**Computed maximum shift of a host atom, outward shift of the neighbours and defect formation energy for tin vacancies**

For 12 tin vacancies, the table gives the maximum shift of a host atom, outward shift of the neighbours and defect formation energy. These are calculated values, obtained with PET-OMat-S in UPET.

\begin{tabular}{lrrrrr}
\hline
crystal & crystal structure & defect & max. shift of a host atom (Å) & mean outward shift of neighbours (Å) & defect formation energy (eV) \\
\hline
Si2Sn & P3m1 & Sn vacancy (site 1 of 4), cell of 35 atoms & 0.817 & -0.71 & 2.501 \\
SiSn & Cm & Sn vacancy (site 1 of 6), cell of 23 atoms & 2.403 & -0.67 & 1.614 \\
Fe3Sn & Fm-3m & Sn vacancy, cell of 31 atoms & 0.906 & -0.51 & 0.347 \\
SiGe4Sn3 & Cm & Sn vacancy (site 2 of 3), cell of 31 atoms & 0.649 & -0.34 & 1.941 \\
LiScSn & half-Heusler & Sn vacancy, cell of 23 atoms & 0.282 & -0.28 & 3.283 \\
Pd5GeSn & P4/mmm & Sn vacancy, cell of 27 atoms & 0.037 & -0.02 & 3.035 \\
SnSeS & R3m & Sn vacancy (site 2 of 2), cell of 23 atoms & 0.077 & -0.02 & 4.991 \\
Sn3N4 & P31c & Sn vacancy (site 1 of 2), cell of 27 atoms & 0.548 & 0.01 & 8.563 \\
SiSnC2 & P3m1 & Sn vacancy (site 1 of 2), cell of 31 atoms & 0.168 & 0.07 & 5.039 \\
Hf3Sn3N8 & R-3m & Sn vacancy (6-fold site), cell of 27 atoms & 0.154 & 0.15 & 6.634 \\
Sn3Se5S & – & Sn vacancy (next to 6 Se), sheet, cell of 26 atoms & 1.194 & 0.21 & 3.717 \\
ZnSnN2 & R3m & Sn vacancy, cell of 27 atoms & 0.337 & 0.21 & 5.381 \\
\hline
\end{tabular}

- Taking only the 4 crystals that contain silicon, the mean outward shift of the neighbours is -0.41 Å. The remaining crystals average -0.03 Å.
- As a rule, the defect formation energy is higher where the outward shift of the neighbours is larger, with some exceptions.
- The trend does not hold for the Sn vacancy in Sn3Se5S and the Sn vacancy in Sn3N4. With 0.21 Å against 0.01 Å, the Sn vacancy in Sn3Se5S has the larger outward shift of the neighbours, and still its defect formation energy, at 3.717 eV, is lower than that of the Sn vacancy in Sn3N4, at 8.563 eV.
- A second exception is the Sn vacancy in Fe3Sn against the Sn vacancy in Si2Sn: the Sn vacancy in Fe3Sn has the larger outward shift of the neighbours (-0.51 Å against -0.71 Å), yet its defect formation energy of 0.347 eV is lower than the 2.501 eV of the Sn vacancy in Si2Sn.